Computed band gaps of crystals that contain tungsten

For 6 crystals that contain tungsten, the band gaps given below were calculated with HSE06@PBE using GPAW. The calculations start from structures that had already been relaxed with r2SCAN. Mean atomic masses in the table follow from the formulas and are not outputs of the calculations.

```json
[
  {"crystal": "Na4WMoO8", "structure": "F-43m", "band gap (eV)": 6.419, "mean atomic mass (u)": 35.70},
  {"crystal": "MgWO4", "structure": "P2/c", "band gap (eV)": 5.175, "mean atomic mass (u)": 45.36},
  {"crystal": "HfWO5", "structure": "Pm", "band gap (eV)": 3.209, "mean atomic mass (u)": 63.19},
  {"crystal": "BaWO4", "structure": "Cmcm", "band gap (eV)": 3.789, "mean atomic mass (u)": 64.19},
  {"crystal": "ZnCd2WN4", "structure": "Pc", "band gap (eV)": 2.519, "mean atomic mass (u)": 66.26},
  {"crystal": "WPb2TeO8", "structure": "I-4", "band gap (eV)": 3.748, "mean atomic mass (u)": 71.15}
]
```

As the band gap increases, the mean atomic mass tends to decrease. Take BaWO4 and HfWO5. The band gap of BaWO4 is larger, 3.789 eV against 3.209 eV, but its mean atomic mass, 64.19 u, is higher than that of HfWO5, 63.19 u. Of all entries, the largest band gap belongs to Na4WMoO8 (6.419 eV) and the smallest band gap to ZnCd2WN4 (2.519 eV).